**Crystals of four elements: maximum zone-centre phonon frequency without LO shift, elastic constant C33 and bulk modulus**

Here you will find 11 crystals of four elements with their maximum zone-centre phonon frequency without LO shift, elastic constant C33 and bulk modulus, each value calculated using Stillinger-Weber as implemented in LAMMPS 22 Jul 2025.

```json
[
  {"crystal": "Zn3HgSeS3 (R3m)", "max. phonon at Γ, no LO shift (cm⁻¹)": 445.4, "C33 (GPa)": 135.8, "bulk modulus (GPa)": 86.3},
  {"crystal": "Zn6Cd2SeS7 (P3m1)", "max. phonon at Γ, no LO shift (cm⁻¹)": 458.8, "C33 (GPa)": 131.9, "bulk modulus (GPa)": 82.1},
  {"crystal": "Zn5CdSe2S4 (P3m1)", "max. phonon at Γ, no LO shift (cm⁻¹)": 455.4, "C33 (GPa)": 138.4, "bulk modulus (GPa)": 80.6},
  {"crystal": "Zn5CdSe3S3 (P3m1)", "max. phonon at Γ, no LO shift (cm⁻¹)": 438.9, "C33 (GPa)": 135.2, "bulk modulus (GPa)": 74.2},
  {"crystal": "Hg5TeSeS3 (R3m)", "max. phonon at Γ, no LO shift (cm⁻¹)": 340.2, "C33 (GPa)": 91.5, "bulk modulus (GPa)": 57.5},
  {"crystal": "Zn3CdHgS5 (R3m)", "max. phonon at Γ, no LO shift (cm⁻¹)": 455.6, "C33 (GPa)": 129.4, "bulk modulus (GPa)": 83.6},
  {"crystal": "Cd4Hg2TeSe5 (P3m1)", "max. phonon at Γ, no LO shift (cm⁻¹)": 253.8, "C33 (GPa)": 90.6, "bulk modulus (GPa)": 50.0},
  {"crystal": "Zn2HgSe2S (I-4m2)", "max. phonon at Γ, no LO shift (cm⁻¹)": 426.6, "C33 (GPa)": 101.5, "bulk modulus (GPa)": 68.8},
  {"crystal": "Zn3Cd2Te2S3 (R3m)", "max. phonon at Γ, no LO shift (cm⁻¹)": 436.6, "C33 (GPa)": 117.0, "bulk modulus (GPa)": 80.5},
  {"crystal": "Zn5HgTe3S3 (P3m1)", "max. phonon at Γ, no LO shift (cm⁻¹)": 412.9, "C33 (GPa)": 115.2, "bulk modulus (GPa)": 84.9},
  {"crystal": "Zn4HgSe2S3 (R3m)", "max. phonon at Γ, no LO shift (cm⁻¹)": 455.6, "C33 (GPa)": 132.7, "bulk modulus (GPa)": 77.2}
]
```

At 458.8 cm⁻¹, Zn6Cd2SeS7 tops the table in maximum zone-centre phonon frequency without LO shift, while Cd4Hg2TeSe5 sits at the bottom with 253.8 cm⁻¹. The maximum zone-centre phonon frequency without LO shift mostly follows the elastic constant C33. Crystals whose elastic constant C33 is higher generally show a higher maximum zone-centre phonon frequency without LO shift. Zn3HgSeS3 runs against this trend. Its elastic constant C33 is higher than that of Zn6Cd2SeS7 (135.8 GPa against 131.9 GPa), yet its maximum zone-centre phonon frequency without LO shift is lower (445.4 cm⁻¹ against 458.8 cm⁻¹).

Not every crystal here has been made, and these calculations cannot tell which ones can be. Some exist only on paper.